Calculated transverse speed of sound, Poisson's ratio and density for crystals of space group Cm

What follows is a table of transverse speed of sound, Poisson's ratio and density for 8 crystals of space group Cm, computed with MACE-MPA-0 in MACE 0.3.16.

```
crystal         transverse speed of sound (km/s)  Poisson's ratio  density (g/cm³)
Zr4Si5Ge3                                   4.20           0.1883            5.823
Si18GeSn                                    4.05           0.2722            2.721
VAlMoGe3                                    3.76           0.2143            7.174
HfW3Si5                                     3.29           0.2776           10.851
Si3Ge2SnC2                                  2.66           0.3377            4.772
Co2CuPt                                     2.57           0.3133           12.403
Al2Ga3InSb4As2                              2.31           0.2834            4.889
MnHgS2                                      1.54           0.3750            5.370
```

Of the crystals in the table, MnHgS2 has the highest Poisson's ratio (0.3750) and Zr4Si5Ge3 the lowest Poisson's ratio (0.1883). As a rough guide, the crystals whose Poisson's ratio is higher are mostly the ones whose transverse speed of sound is lower. Compare Si3Ge2SnC2 with Al2Ga3InSb4As2: the Poisson's ratio is 0.3377 for Si3Ge2SnC2 and 0.2834 for Al2Ga3InSb4As2, so Si3Ge2SnC2 has the higher Poisson's ratio. Even so, its transverse speed of sound of 2.66 km/s is higher than the 2.31 km/s of Al2Ga3InSb4As2. If you separate out the 4 crystals that contain germanium, their mean Poisson's ratio is 0.2531, compared with 0.3123 for the rest.